This entry collects the electron affinity, band gap, mean nearest-neighbour distance and surface energy of 11 films that contain carbon. All values come from PBE calculations run in GPAW.

```
crystal           crystal structure    film  electron affinity (eV)  band gap (eV)  mean nearest-neighbour distance (Å)  surface energy (J/m²)
Si3C(100)                      Fmm2   8.5 Å                     4.5           0.41                                1.886                    1.2
TiC(0001)                  P6_3/mmc   4.3 Å                     3.5           0.86                                2.019                    1.6
Si5SnC6(10-10)                 P31m  14.3 Å                     4.1           1.75                                1.882                    2.4
Li3LaSeC(11-20)                P3m1   6.1 Å                     2.2           0.96                                2.241                    0.7
Ge4SnC(11-20)                  P3m1   7.8 Å                     4.2           0.17                                2.275                    0.3
ZrSiC2(11-20)                P6_3mc   8.3 Å                     2.7           0.97                                1.936                    1.1
SiC2(11-20)                    P3m1   5.9 Å                     4.7           0.39                                1.626                    1.3
Rb4AuIrC4(11-20)              P-3m1   5.5 Å                     0.8           0.28                                2.111                    0.2
GeSn2C(11-20)                  P3m1   7.9 Å                     4.1           0.36                                2.291                    0.3
Si2GeC(100)                  Pmn2_1   6.9 Å                     4.4           0.37                                1.990                    1.0
HfSiC2(11-20)                   R3m   8.3 Å                     3.0           0.73                                1.942                    1.4
```

The band gap ranges from 0.17 eV for Ge4SnC(11-20) to 1.75 eV for Si5SnC6(10-10). The surface energy and the band gap move largely in step, and a larger band gap is found mostly among the crystals whose surface energy is higher. Compare SiC2(11-20) with Li3LaSeC(11-20). The former has the higher surface energy, 1.3 J/m² against 0.7 J/m², but its band gap is smaller, 0.39 eV against 0.96 eV.